## Table of minimum direct gap and surface energy, films that contain yttrium

Below are 6 films that contain yttrium. For each, minimum direct gap and surface energy were calculated with r2SCAN+D3(BJ)-ATM, using the unnamed code.

```json
[
  {"crystal": "Y2ScInN4(010)", "crystal structure": "C2/m", "film": "8.4 Å", "minimum direct gap (eV)": 0.7, "surface energy (J/m²)": 2.5},
  {"crystal": "Y2O3(11-20)", "crystal structure": "P-3m1", "film": "9.2 Å", "minimum direct gap (eV)": 3.2, "surface energy (J/m²)": 1.8},
  {"crystal": "YNbO4(010)", "crystal structure": "C2/c", "film": "5.5 Å", "minimum direct gap (eV)": 4.6, "surface energy (J/m²)": 1.4},
  {"crystal": "LaYO3(11-20)", "crystal structure": "P-3m1", "film": "7.5 Å", "minimum direct gap (eV)": 3.3, "surface energy (J/m²)": 1.4},
  {"crystal": "YSc2N3(001)", "crystal structure": "Cmcm", "film": "7.0 Å", "minimum direct gap (eV)": 0.7, "surface energy (J/m²)": 1.4},
  {"crystal": "YScInN3(010)", "crystal structure": "Imm2", "film": "9.5 Å", "minimum direct gap (eV)": 1.8, "surface energy (J/m²)": 1.2}
]
```

The surface energy is highest for Y2ScInN4(010) (2.5 J/m²) and lowest for YScInN3(010) (1.2 J/m²). The surface energy varies without clear relation to the minimum direct gap.